Computed effective electron mass, band gap and effective hole mass for crystals of space group R-3m

With TPSS in VASP 6.6.1, the effective electron mass, band gap and effective hole mass were calculated for 7 crystals of space group R-3m. The table collects the results. Before these calculations, the crystal structures had been relaxed with r2SCAN. Of the listed quantities, only the mean atomic mass is not a calculated result, since the formula fixes it.

```
crystal  electron mass (mₑ)  mean atomic mass (u)  band gap (eV)  hole mass (mₑ)
LiTaN2                  0.7                    54          1.405           0.354
TaAgN2                  0.3                    79          0.851           0.330
CdPbSe2                 0.2                   119          0.435           0.373
HfSnO4                  0.3                    60          2.492           1.090
ZrHfO4                  0.9                    56          3.583           0.707
HfSiO4                  0.8                    45          1.840           0.934
HfTiO4                  1.0                    48          1.649           0.639
```

On the whole, band gap follows effective hole mass: where the effective hole mass is larger, the band gap tends to be larger. For CdPbSe2 and LiTaN2 the tendency is reversed: effective hole mass 0.373 mₑ against 0.354 mₑ, band gap 0.435 eV against 1.405 eV, so CdPbSe2 has the larger effective hole mass but the smaller band gap. For the crystals that contain oxygen, 4 in number, the mean band gap is 2.391 eV. The rest come to 0.897 eV. Of all entries, ZrHfO4 has the largest band gap (3.583 eV) and CdPbSe2 the smallest (0.435 eV).